## Crystals that contain hafnium: density and mean nearest-neighbour distance

We ran MACE-MPA-0 in MACE on 11 crystals that contain hafnium. What came out is the density and mean nearest-neighbour distance you see in the table. The mean atomic mass isn't a calculated result. It follows straight from the formula.

| crystal | density (g/cm³) | mean nearest-neighbour distance (Å) | mean atomic mass (u) |
|---|---|---|---|
| HfSn3O8 (I-42m) | 7.819 | 2.04 | 55.22 |
| Hf3TiO8 (C222) | 7.225 | 2.02 | 59.28 |
| HfTa2CN2 (P-3m1) | 14.336 | 2.20 | 96.74 |
| BaSrHfTiO6 (P4mm) | 6.663 | 2.17 | 54.73 |
| HfSi (rock salt) | 9.028 | 2.67 | 103.29 |
| Zr4Hf3N7 (C2/m) | 9.872 | 2.26 | 71.32 |
| Zr2Hf3TiN6 (Cm) | 10.174 | 2.22 | 70.82 |
| Y4Hf2TiSnO14 (C2/m) | 6.454 | 2.09 | 50.14 |
| HfTiSi2 (Pmn2_1) | 7.365 | 2.51 | 70.63 |
| HfSi2 (P6/mmm) | 7.702 | 2.54 | 78.22 |
| HfZn2O4 (spinel) | 7.341 | 2.03 | 53.32 |

Now compare the mean atomic mass with the density. A higher mean atomic mass mostly comes with a higher density. The trend isn't perfect. Compare HfSi with Zr2Hf3TiN6. Mean atomic mass: 103.29 u and 70.82 u. Density: 9.028 g/cm³ and 10.174 g/cm³. So HfSi has the higher mean atomic mass, but its density is lower. Look at the volume per atom. For HfSi it is 19.00 Å³. For Zr2Hf3TiN6 it is 11.56 Å³. Density is mean atomic mass over volume per atom. So HfSi ends up less dense, even with the heavier atoms. Which crystal has the highest density? That's HfTa2CN2, at 14.336 g/cm³. The lowest belongs to Y4Hf2TiSnO14, at 6.454 g/cm³. Mean density: 11.461 g/cm³ for the 3 crystals that contain nitrogen, 7.450 g/cm³ for the others.